Density of states near the Fermi level, formation energy and volume per atom across crystals of space group P4/mmm

We ran PBEsol calculations in CP2K on 9 crystals of space group P4/mmm, and what you see in the table are the resulting density of states near the Fermi level, formation energy and volume per atom. Keep in mind that the mean atomic mass comes from the formula, not from the calculations.

| crystal | DOS within 0.2 eV of the Fermi level (states/eV per atom) | mean atomic mass (u) | formation energy (eV/atom) | volume per atom (Å³) |
|---|---|---|---|---|
| Ti2ZnNi | 1.221 | 55.0 | -0.28 | 14.1 |
| Y2Sc2O | 1.059 | 56.7 | -1.20 | 21.0 |
| Lu2Y2O | 1.055 | 108.8 | -1.15 | 22.4 |
| ReMo3 | 0.811 | 118.5 | 0.05 | 15.1 |
| TaRh | 0.751 | 141.9 | -0.47 | 15.5 |
| TaSnPb2O6 | 0.206 | 81.0 | -1.79 | 14.5 |
| Ba2TiNbO6 | 0.202 | 51.1 | -3.10 | 13.3 |
| Sr2TiNbO6 | 0.194 | 41.2 | -3.12 | 12.6 |
| YScAs2 | 0.121 | 70.9 | -1.45 | 22.2 |

Among these crystals, Ti2ZnNi has the highest density of states near the Fermi level, 1.221 states/eV per atom, while YScAs2 has the lowest, 0.121 states/eV per atom. So density of states near the Fermi level and formation energy tend to rise together, and a higher density of states near the Fermi level generally means a higher formation energy.

If you compare Y2Sc2O with ReMo3, it goes against the trend. Y2Sc2O has the higher density of states near the Fermi level (1.059 states/eV per atom against 0.811 states/eV per atom), and still its formation energy (-1.20 eV/atom) is lower than that of ReMo3 (0.05 eV/atom). There is another exception in Ba2TiNbO6 and YScAs2. Of the two, Ba2TiNbO6 has the higher density of states near the Fermi level, 0.202 states/eV per atom against 0.121 states/eV per atom, yet its formation energy is lower than that of YScAs2: -3.10 eV/atom compared with -1.45 eV/atom. For TaSnPb2O6 and Ba2TiNbO6 the density of states near the Fermi level hardly differs (0.206 states/eV per atom and 0.202 states/eV per atom), while the formation energy clearly does (-1.79 eV/atom and -3.10 eV/atom).